This data set lists the distance to the site's neighbours and change in volume per atom of 9 point defects in crystals that contain selenium. All values were calculated with rev-vdW-DF2 in VASP.

```
crystal,crystal structure,defect,mean distance to neighbours (Å),change in volume (%)
Pt3Se5S,P3m1,20% Sb,2.6294,1.54
HgSe,P3_221,"Te-doped, cell of 24 atoms",2.7168,1.65
WMoSe4,P-3m1,4.17% As,2.5452,-0.48
WMoTe2Se2,Pm,12.5% I,2.8235,3.60
MoTeSe,P-6m2,12.5% V,2.5158,-0.80
PbSe,rock salt,"Mo-doped, cell of 32 atoms",2.7087,-1.83
Pb2SeS,P4mm,"In-doped, cell of 32 atoms",2.9735,-0.67
TaMo3Se8,P-6m2,3.12% Bi,2.8992,0.80
W3MoSe6S2,P3m1,25% Br,2.7027,1.38
```

Across the set, distance to the site's neighbours ranges from 2.5158 Å for MoTeSe with 12.5% V to 2.9735 Å for In-doped Pb2SeS. Within this table, change in volume per atom and distance to the site's neighbours show no clear relationship.